Density, mean nearest-neighbour distance and minimum direct gap across crystals that contain lithium

For 7 crystals that contain lithium, the density, mean nearest-neighbour distance and minimum direct gap given below were calculated at the LDA level using VASP.

| crystal | structure | density (g/cm³) | mean nearest-neighbour distance (Å) | minimum direct gap (eV) |
|---|---|---|---|---|
| Li2O | Pn-3m | 1.462 | 1.77 | 3.355 |
| SrLiZrNbO6 | F-43m | 4.766 | 2.16 | 2.302 |
| Na2Li2TeSe | P4mm | 3.509 | 2.73 | 2.020 |
| NaLi2As | Heusler | 3.009 | 2.72 | 1.847 |
| LiLaNb2O7 | I-4m2 | 5.232 | 1.99 | 1.752 |
| LiAgF2 | I4_1/amd | 5.647 | 1.96 | 1.542 |
| NaLi2Bi | Heusler | 5.194 | 2.94 | 0.761 |

The density ranges from 1.462 g/cm³ for Li2O to 5.647 g/cm³ for LiAgF2. As a rule, though not without exception, the crystals with a larger minimum direct gap show a lower density. The tendency does not hold for SrLiZrNbO6 compared with NaLi2As. Although the minimum direct gap of SrLiZrNbO6 is larger, 2.302 eV as opposed to 1.847 eV, its density of 4.766 g/cm³ is higher than the 3.009 g/cm³ of NaLi2As.